The following 10 crystals that contain lead were calculated with LDA in SIESTA. The table gives their mean nearest-neighbour distance, minimum direct gap and Poisson's ratio. Mean atomic masses are taken from the chemical formulas, not from the calculations.

| crystal | mean atomic mass (u) | mean nearest-neighbour distance (Å) | minimum direct gap (eV) | Poisson's ratio |
|---|---|---|---|---|
| GaPb2SbO6 (P4/mmm) | 70.2 | 2.105 | 0.44 | 0.2565 |
| ScTaPb2O6 (P4/mmm) | 73.6 | 2.122 | 1.81 | 0.2933 |
| CdPbSe2 (R-3m) | 119.4 | 2.865 | 0.69 | 0.3134 |
| PbTiO3 (cubic perovskite) | 60.6 | 2.109 | 1.54 | 0.2783 |
| Cs2CdPbF6 (Fm-3m) | 69.9 | 2.410 | 4.45 | 0.3480 |
| Cs2CdPbI6 (Fm-3m) | 134.7 | 3.178 | 1.51 | 0.3329 |
| GePbC2 (P-6m2) | 76.0 | 2.027 | 0.79 | 0.2761 |
| Pb8Se7S (Pmmm) | 140.2 | 3.012 | 0.19 | 0.2701 |
| MgPbTeSe (R3m) | 109.5 | 2.900 | 0.98 | 0.2780 |
| GePbC2 (P-4m2) | 76.0 | 2.075 | 0.74 | 0.2117 |

Of the crystals in the table, Cs2CdPbF6 has the highest Poisson's ratio, at 0.3480, and GePbC2 (P-4m2) has the lowest Poisson's ratio, at 0.2117. In general, a larger minimum direct gap goes with a higher Poisson's ratio in this table. One exception is MgPbTeSe compared with CdPbSe2. Its minimum direct gap of 0.98 eV exceeds the 0.69 eV of CdPbSe2, while its Poisson's ratio of 0.2780 is lower than the 0.3134 of CdPbSe2. The comparison of ScTaPb2O6 with Cs2CdPbI6 gives another exception. Although ScTaPb2O6 has a larger minimum direct gap (1.81 eV versus 1.51 eV), its Poisson's ratio is lower: 0.2933 against 0.3329 for Cs2CdPbI6. Crystals that contain cadmium, 3 in total, average 0.3314 in Poisson's ratio, compared with 0.2663 for the remaining ones.

These calculations do not establish that every crystal listed can be made. Some are known only on paper.